### Table of defect formation energy and maximum atomic spin moment for point defects in crystals that contain carbon

Below are 9 point defects in crystals that contain carbon with their defect formation energy and maximum atomic spin moment. The values come from PBEsol calculations in GPAW.

```
crystal   crystal structure                                                                                defect  defect formation energy (eV)  max. spin moment of an atom (μB)
CaMgC2O6                R-3                                                          Mg vacancy, cell of 39 atoms                         9.208                             0.101
SiC3                    R3m  C vacancy (next to 4 C), −0.75% biaxial strain in the (0001) plane, cell of 27 atoms                         4.793                             0.176
SiC                wurtzite                                                          Si vacancy, cell of 47 atoms                         8.263                             0.148
MoSi3C4                P3m1                                                     Cu interstitial, cell of 33 atoms                         2.532                             0.000
GeSiC2                  R3m                                                      C interstitial, cell of 29 atoms                         5.777                             0.230
C                  P6_3/mmc                                                      C interstitial, cell of 49 atoms                        11.687                             0.277
Si4SnC5                P3m1                                                      C interstitial, cell of 31 atoms                         5.353                             0.228
TiCrC2                 R-3m                                                      N interstitial, cell of 29 atoms                         4.380                             0.917
Na2PdC2               P-3m1           Pd-on-Na antisite, −2% biaxial strain in the (0001) plane, cell of 30 atoms                         2.163                             0.289
```

- Across this table, the defect formation energy gives no clear guide to the maximum atomic spin moment.
- Averaged over the 5 crystals that contain silicon, the maximum atomic spin moment is 0.156 μB, against 0.396 μB for the rest.
- At 0.917 μB, the maximum atomic spin moment of the N interstitial in TiCrC2 is the largest in the table. That of the Cu interstitial in MoSi3C4, 0.000 μB, is the smallest.

Energies are given for neutral defects, taking the pure elements as the source and sink of atoms.